Using VASP 6.6.1 with PBE+U, volume per atom, band gap on the k-point mesh, formation energy and maximum atomic spin moment were calculated for 9 crystals that contain lithium. The table gives the results. A gap below 0.1 eV counts as zero.

| crystal | structure | volume per atom (Å³) | gap on the k-point mesh (eV) | formation energy (eV/atom) | max. spin moment of an atom (μB) |
|---|---|---|---|---|---|
| Li8VO5F | P6_3 | 9.9 | 2.18 | -2.302 | 1.85 |
| LiNb2VO8 | Pmmn | 13.4 | 2.20 | -2.738 | 0.00 |
| LiYCr2O6 | Pmn2_1 | 10.4 | 0.61 | -2.546 | 2.19 |
| K3LiVO4 | C2/c | 16.8 | 1.78 | -1.959 | 0.96 |
| Sr2LiFe3O6 | Fmmm | 13.9 | 0.00 | -2.015 | 3.62 |
| LiVPtO4 | Imma | 11.5 | 1.47 | -1.906 | 1.89 |
| LiMn2O4 | Imma | 10.6 | 0.47 | -2.078 | 3.89 |
| LiScNiF6 | P321 | 11.7 | 5.84 | -3.377 | 1.85 |
| Li2MnAg3F8 | P1 | 13.9 | 0.92 | -2.197 | 3.85 |

Crystals with a larger maximum atomic spin moment mostly have a smaller band gap on the k-point mesh, though not in every case. Not every pair fits. LiScNiF6 has 1.85 μB for the maximum atomic spin moment and K3LiVO4 has 0.96 μB, but the band gap on the k-point mesh of LiScNiF6 (5.84 eV) is larger than that of K3LiVO4 (1.78 eV).